Calculated density and lattice parameter a for crystals of space group P-6m2 that contain iodine

We consider 12 crystals of space group P-6m2 that contain iodine. Their density and lattice parameter a were computed in VASP at the rev-vdW-DF2 level and are listed below. The mean atomic mass in the table was not computed. It is fixed by the chemical formula.

| crystal | density (g/cm³) | a (Å) | mean atomic mass (u) |
|---|---|---|---|
| In2SbI | 5.1 | 4.2137 | 119.6 |
| Al2SbI | 3.8 | 3.9462 | 75.7 |
| Ga2BiI | 5.8 | 3.9126 | 118.8 |
| Al2PI | 3.3 | 3.8647 | 53.0 |
| VAsI | 5.3 | 3.7981 | 84.3 |
| NbPI | 5.5 | 3.7144 | 83.6 |
| VMoP2I2 | 5.4 | 3.6526 | 77.1 |
| NbAsI | 7.0 | 3.5065 | 98.2 |
| NbSbI | 7.4 | 3.4682 | 113.9 |
| WMoP2I2 | 8.0 | 3.3991 | 99.3 |
| WPI | 9.3 | 3.3745 | 113.9 |
| CrWP2I2 | 7.6 | 3.3532 | 91.9 |

Of all entries, WPI has the highest density (9.3 g/cm³). At the other end stands Al2PI, with 3.3 g/cm³. Crystals with a larger lattice parameter a tend to have a lower density. The rule is not strict. Not every pair follows this. In2SbI has a lattice parameter a of 4.2137 Å, and Al2PI one of 3.8647 Å. The density of In2SbI is higher, however, at 5.1 g/cm³ compared with 3.3 g/cm³. Consider the 3 crystals that contain tungsten. Their mean density is 8.3 g/cm³. The remaining crystals average 5.4 g/cm³. The series NbPI 5.5 g/cm³, NbAsI 7.0 g/cm³, NbSbI 7.4 g/cm³ follows one group downwards. At each step the density becomes larger.